# Table of band gaps for crystals that contain germanium

The band gaps of 9 crystals that contain germanium are listed below. They were computed with VASP, using mBJ. The geometry of each crystal was relaxed beforehand, using r2SCAN. The mean atomic mass follows directly from the formula. No calculation is needed for it.

| crystal | structure | band gap (eV) | mean atomic mass (u) |
|---|---|---|---|
| ZnAu2GeTe2Se2 | P1 | 1.35 | 118.1 |
| Ge6TeSe5 | C2/m | 0.19 | 79.9 |
| SiGe3 | Cm | 0.78 | 61.5 |
| Zn2GePb2O8 | C2/m | 1.88 | 57.4 |
| LaGeNO2 | Pmma | 0.56 | 51.5 |
| SiGe | wurtzite | 1.08 | 50.4 |
| ZrGeO4 | I4_1/a | 5.27 | 38.0 |
| Ge3N2O3 | Cmc2_1 | 2.88 | 36.7 |
| TiSi2GeO8 | P-1 | 3.13 | 25.4 |

Most crystals with a higher mean atomic mass have a smaller band gap. The rule is not strict. ZnAu2GeTe2Se2 and LaGeNO2 go against this tendency. The mean atomic mass of ZnAu2GeTe2Se2 is higher, 118.1 u against 51.5 u. Yet its band gap is larger, 1.35 eV against 0.56 eV.

The same holds for Zn2GePb2O8 and SiGe. The mean atomic mass of Zn2GePb2O8 is 57.4 u, and that of SiGe is 50.4 u. So Zn2GePb2O8 has the higher mean atomic mass. But the band gap of Zn2GePb2O8 is larger, with 1.88 eV against 1.08 eV. The band gap is largest for ZrGeO4, with 5.27 eV. It is smallest for Ge6TeSe5, with 0.19 eV. The mean band gap is 2.74 eV for the 5 crystals that contain oxygen. It is 0.85 eV for the remaining crystals.